## Longitudinal speed of sound, Debye temperature and Poisson's ratio for a set of crystals of space group P-43m that contain tin

Listed below are the longitudinal speed of sound, Debye temperature and Poisson's ratio of 8 crystals of space group P-43m that contain tin. All values were obtained from calculations with PET-OMAD-S in UPET.

| crystal | longitudinal speed of sound (km/s) | elastic Debye temperature (K) | Poisson's ratio |
|---|---|---|---|
| Si7Sn | 6.7 | 440 | 0.279 |
| HfTi3Ni4Sn4 | 5.2 | 373 | 0.272 |
| Si3Ge4Sn | 5.0 | 321 | 0.285 |
| Hf3TiNi4Sn4 | 4.6 | 334 | 0.260 |
| Mg4Cu4SnSb3 | 4.5 | 317 | 0.259 |
| Mg4Cu4Sn3Sb | 4.5 | 310 | 0.270 |
| SiGe4Sn3 | 4.1 | 241 | 0.303 |
| LuSc3Au4Sn4 | 3.9 | 245 | 0.305 |

Si7Sn is found to have the highest longitudinal speed of sound in the table (6.7 km/s), while LuSc3Au4Sn4 has the lowest (3.9 km/s). A higher longitudinal speed of sound tends to go with a higher Debye temperature in this table. An exception is found in Si3Ge4Sn and Hf3TiNi4Sn4: Si3Ge4Sn has the higher longitudinal speed of sound of the two (5.0 km/s against 4.6 km/s), yet its Debye temperature is lower than that of Hf3TiNi4Sn4 (321 K against 334 K).

Some of the crystals considered here exist only on paper, and calculations of this kind give no indication of whether all of them can be made.